## Computed maximum gap near the Fermi level and change in volume per atom for point defects in crystals that contain sodium

The table below lists the maximum gap near the Fermi level and change in volume per atom of 8 point defects in crystals that contain sodium, all calculated with r2SCAN in VASP 6.6.1.

| crystal | crystal structure | defect | max. gap near the Fermi level (eV) | change in volume (%) |
|---|---|---|---|---|
| NaCNO | R3m | 12.5% Mg | 4.9 | −0.2 |
| KNa3I4 | Pm-3m | Te-doped, cell of 32 atoms | 3.5 | 0.4 |
| NaAlTeS | Pmm2 | Bi-doped, cell of 32 atoms | 0.3 | 0.4 |
| NaHF2 | R-3m | Mg-doped, cell of 32 atoms | 7.5 | 1.3 |
| KNaMg2F6 | P4/mmm | 16.7% O | 5.6 | 2.4 |
| Na4AgCl5 | Immm | Te-doped, cell of 30 atoms | 2.3 | 2.8 |
| NaLi3S2 | Fd-3m | Sr-doped, cell of 24 atoms | 3.7 | 6.6 |
| NaCaBO3 | C2/c | 5.56% Cl | 2.9 | 11.9 |

The largest change in volume per atom in the table belongs to NaCaBO3 with 5.56% Cl (11.9 %), the smallest to NaCNO with 12.5% Mg (−0.2 %). No clear trend links the change in volume per atom to the maximum gap near the Fermi level among the entries listed.